Calculated density of states near the Fermi level and substitution energy of point defects in crystals that contain selenium

Calculations with PBEsol in Quantum ESPRESSO supplied the density of states near the Fermi level and substitution energy shown below for 9 point defects in crystals that contain selenium.

```
crystal    crystal structure                                                              defect  DOS within 0.4 eV of the Fermi level (states/eV per atom)  substitution energy (eV)
NiSe2                   Pa-3                                           P-doped, cell of 24 atoms                                                        0.6                     -0.04
ZrTiSeC                  R3m                                           P-doped, cell of 28 atoms                                                        0.4                      0.41
NiSe               NiAs type                                          Co-doped, cell of 32 atoms                                                        0.7                      0.18
PdSe2                   Pa-3                                           I-doped, cell of 24 atoms                                                        0.5                      0.49
YSe                   I4/mmm  I-doped, −2.4% biaxial strain in the (001) plane, cell of 32 atoms                                                        0.5                      2.67
InAgSe2                 R-3m                                          Sn-doped, cell of 28 atoms                                                        0.4                     -0.01
VSe2                       –                                   Sb-doped, sheet, cell of 36 atoms                                                        0.6                      2.41
Cu3Ag2Se4              P-43m                                          Ca-doped, cell of 36 atoms                                                        0.6                     -2.44
CuSe2                   Pa-3                                          Co-doped, cell of 24 atoms                                                        0.5                     -0.87
```

At one end of the range stands I-doped YSe, with a substitution energy of 2.67 eV. At the other stands Ca-doped Cu3Ag2Se4, with -2.44 eV. Across the table, the substitution energy does not follow the density of states near the Fermi level in any evident way. The defects are neutral, and their energies are for atoms exchanged with the pure elements.